The static permittivity, formation energy, electronic permittivity and mean nearest-neighbour distance below were calculated for 6 crystals that contain zirconium with PBEsol, using VASP.

```
crystal        structure  static relative permittivity  formation energy (eV/atom)  electronic relative permittivity  mean nearest-neighbour distance (Å)
Li2ZrF6            P-31m                             9                      −3.445                               2.4                                2.014
Sr4ZrHf2TiO12       P4/m                            71                      −3.416                               4.9                                2.131
ThZrTiO6              Cm                            33                      −3.529                               5.0                                1.996
La2ZrPbO6            R-3                            41                      −2.975                               5.3                                2.191
ZrTiCd2O6             R3                            29                      −2.387                               5.7                                2.029
ZrSO               P2_13                            18                      −2.620                               7.9                                2.242
```

Of all entries, ZrSO has the largest mean nearest-neighbour distance (2.242 Å) and ThZrTiO6 the smallest (1.996 Å). Crystals with a higher formation energy mostly have a larger mean nearest-neighbour distance as well. Compare ZrTiCd2O6 with La2ZrPbO6. With −2.387 eV/atom, ZrTiCd2O6 has the higher formation energy (against −2.975 eV/atom), yet its mean nearest-neighbour distance of 2.029 Å is smaller than the 2.191 Å of La2ZrPbO6.